Calculated density, volume per atom and formation energy of 10 crystals that contain nickel (MACE-MPA-0, MACE 0.3.16).

```
crystal      structure  density (g/cm³)  volume per atom (Å³)  formation energy (eV/atom)
Co3Ni2Pt3          R3m           13.891                  13.1                       0.021
Fe2CoNi2Pt3       Pmmm           13.707                  13.2                      -0.175
NiCuRu2           P3m1           10.492                  12.8                       0.138
HfGaNi2As         I4mm            9.948                  14.7                      -0.475
Ni2Cu            P-3m1            8.944                  11.2                       0.024
Ni5Cu               Cm            8.939                  11.1                       0.033
FeCo3Ni3Ge        P4mm            8.782                  11.4                      -0.108
Ni3PtSi4          Amm2            8.143                  12.3                      -0.466
Al2Ga2Ni7        P-6m2            7.309                  12.5                      -0.371
NiC          rock salt            7.010                   8.4                       1.050
```

Co3Ni2Pt3 has the highest density (13.891 g/cm³), NiC the lowest density (7.010 g/cm³). On the whole, the volume per atom is larger where the density is higher. Compared with Al2Ga2Ni7, Ni2Cu has the higher density (8.944 g/cm³ against 7.309 g/cm³), yet its volume per atom of 11.2 Å³ is smaller than the 12.5 Å³ of Al2Ga2Ni7. The relation used is density = mean atomic mass / volume per atom. In u and Å³, a factor of 1.6605 converts the result to g/cm³. For the 3 crystals that contain cobalt, the density averages 12.127 g/cm³. The remaining crystals average 8.684 g/cm³.